For this table we took 16 sheets that contain sulfur and ran rev-vdW-DF2 calculations in VASP 6.6.1 to get their ionisation energy and layer spacing.

| crystal | form | ionisation energy (eV) | layer spacing (Å) |
|---|---|---|---|
| SnS2 | 3 layers | 6.8 | 5.866 |
| ZrSn2S6 | 2 layers | 6.7 | 5.897 |
| ZrHfS4 | 2 layers | 6.5 | 5.833 |
| Bi2S3 | parallel, S over Bi | 6.4 | 9.504 |
| Sc2Ge2S5 | 2 layers | 6.2 | 15.160 |
| ZrSeS | 2 layers | 6.0 | 5.997 |
| GaS | 3 layers | 6.0 | 7.765 |
| As2S3 | 2 layers | 5.9 | 4.788 |
| Hf2Se3S | 2 layers | 5.8 | 6.120 |
| PtS2 | 3 layers | 5.8 | 4.924 |
| MoS2 | 2 layers | 5.7 | 6.192 |
| NbS2Br2 | 2 layers | 5.7 | 6.528 |
| WS2 | 3 layers | 5.4 | 6.216 |
| PdS2 | 2 layers | 5.4 | 3.709 |
| GeS | 4 layers | 5.1 | 5.267 |
| W2SeS3 | 4 layers | 5.0 | 6.263 |

For layer spacing, the range ran from 3.709 Å for PdS2 up to 15.160 Å for Sc2Ge2S5. Put side by side, layer spacing and ionisation energy showed no clear relation for these crystals.